Crystals that contain iridium and their bulk modulus, Grüneisen parameter and formation energy

The table contains 6 crystals that contain iridium. For each crystal it shows the bulk modulus, Grüneisen parameter and formation energy, calculated with r2SCAN in VASP.

```
crystal,bulk modulus (GPa),Grüneisen parameter at 300 K,formation energy (eV/atom)
NiIr3Si8 (Pm-3m),192.7,1.704,-0.5117
Co3IrSi4 (R3),249.9,2.038,-0.5060
NiIrSi4 (P4/mmm),182.1,1.734,-0.4685
PtIrSi (half-Heusler),259.9,1.962,-0.7394
IrSbSe (P2_13),143.3,1.486,-0.5593
Ni3IrSi8 (Pm-3m),177.0,1.701,-0.4169
```

The Grüneisen parameter is largest for Co3IrSi4, at 2.038, and smallest for IrSbSe, at 1.486. In general, the bulk modulus is higher where the Grüneisen parameter is larger, although there are exceptions. Compare Co3IrSi4 and PtIrSi. Co3IrSi4 has the larger Grüneisen parameter, 2.038 against 1.962. Its bulk modulus, however, is lower: 249.9 GPa against 259.9 GPa.